The density of states near the Fermi level and work function of 9 films with (11-20) faces were calculated with r2SCAN+rVV10, using VASP 6.6.1, and are given in the table. Relaxation of the structures was done earlier, with r2SCAN.

```
crystal	crystal structure	film	DOS within 0.2 eV of the Fermi level (states/eV per atom)	work function (eV)
SnC(11-20)	R-3m	5.3 Å	0.341	3.99
MoSiC2(11-20)	P3m1	9.3 Å	0.343	4.60
LiMoC2(11-20)	R-3m	9.2 Å	0.378	4.65
PdTeSe(11-20)	P3m1	9.8 Å	0.254	4.72
PtRu(11-20)	WC type	9.6 Å	1.436	4.98
HfBe2(11-20)	P6/mmm	5.7 Å	0.803	4.44
ZrTi2(11-20)	P-6m2	11.7 Å	1.404	4.42
Y2C(11-20)	R-3m	5.3 Å	0.932	3.05
MoP(11-20)	WC type	8.0 Å	0.887	4.60
```

Density of states near the Fermi level is highest for PtRu(11-20) (1.436 states/eV per atom) and lowest for PdTeSe(11-20) (0.254 states/eV per atom). In this set, density of states near the Fermi level does not follow work function in any clear way.

With work function at 4.65 eV for LiMoC2(11-20) and 4.60 eV for MoP(11-20), density of states near the Fermi level still separates them: 0.378 states/eV per atom and 0.887 states/eV per atom. Density of states near the Fermi level averages 0.499 states/eV per atom over the 4 crystals that contain carbon and 0.957 states/eV per atom over the remaining ones.